What you see in the table are the bulk modulus and formation energy of 12 crystals that contain tin, calculated with PBEsol using VASP. Keep in mind that the mean atomic mass comes from the formula, not from the calculations.

| crystal | structure | mean atomic mass (u) | bulk modulus (GPa) | formation energy (eV/atom) |
|---|---|---|---|---|
| LiInSn | half-Heusler | 80 | 39.2 | −0.243 |
| GeSnSe2 | Pm | 87 | 46.2 | −0.323 |
| LiPdSn2 | Heusler | 88 | 81.7 | −0.413 |
| CaSn2Pb | P4/mmm | 121 | 48.0 | −0.426 |
| Sn4PbSe5 | I4/mmm | 108 | 56.0 | −0.468 |
| SrSn2As2 | R-3m | 95 | 47.5 | −0.565 |
| Mg3SnO | Pm-3m | 42 | 75.1 | −1.115 |
| Sr2Ca4GeSnO2 | Cmmm | 56 | 57.8 | −1.603 |
| Ca6SiSnO2 | Fm-3m | 42 | 62.5 | −1.625 |
| Ge3SnO8 | Immm | 39 | 214.3 | −1.748 |
| TiSnPb2O6 | Fm-3m | 68 | 176.0 | −1.936 |
| Ba2NbSnO6 | Fm-3m | 58 | 138.2 | −2.614 |

The formation energy spans from −2.614 eV/atom for Ba2NbSnO6 up to −0.243 eV/atom for LiInSn. As a rough pattern, crystals with a higher bulk modulus tend to have a lower formation energy, though not every pair follows it. LiPdSn2 and SrSn2As2 go against the trend. LiPdSn2 has the higher bulk modulus of the two (81.7 GPa versus 47.5 GPa), but its formation energy of −0.413 eV/atom is higher than the −0.565 eV/atom we get for SrSn2As2.